For 17 crystals that contain gold, the densities of states near the Fermi level were calculated with r2SCAN using the unnamed plane-wave code, and the results are given below. Before these calculations, all structures had been relaxed with PBEsol. The mean atomic mass requires no calculation beyond the formula itself.

| crystal | structure | mean atomic mass (u) | DOS within 0.2 eV of the Fermi level (states/eV per atom) |
|---|---|---|---|
| AgAu5 | C2/m | 182.1 | 0.255 |
| Au2PbSbP | Amm2 | 150.8 | 0.349 |
| AuSn2Sb2 | C2/c | 135.6 | 0.384 |
| CuAuSn8 | C222 | 121.0 | 0.423 |
| Cu3AuSn4 | C2/m | 107.8 | 0.300 |
| CuAu5Sn2 | Pmm2 | 160.7 | 0.280 |
| Au7Mo | Fm-3m | 184.3 | 0.388 |
| Ag3Au3Sn2 | Pm | 144.0 | 0.261 |
| Ag3AuBi3Sb | Pmm2 | 158.7 | 0.331 |
| Ga3Au | Amm2 | 101.5 | 0.324 |
| Au5Sn | R32 | 183.9 | 0.256 |
| AuPtSn8 | C222 | 134.2 | 0.347 |
| AuSi2Sb2 | C2/c | 99.3 | 0.268 |
| CuAg3Au2Sn2 | Amm2 | 127.3 | 0.250 |
| In2AuPd2 | P3m1 | 127.9 | 0.368 |
| Au2SnSbP | Amm2 | 133.1 | 0.296 |
| Mn3Au2PtSb3 | P3m1 | 124.3 | 0.149 |

The density of states near the Fermi level ranges from 0.149 states/eV per atom for Mn3Au2PtSb3 to 0.423 states/eV per atom for CuAuSn8. The data give no sign of a clear connection between mean atomic mass and density of states near the Fermi level. The density of states near the Fermi level of Au7Mo is 0.388 states/eV per atom and that of Au5Sn is 0.256 states/eV per atom, although their mean atomic mass is nearly the same: 184.3 u against 183.9 u.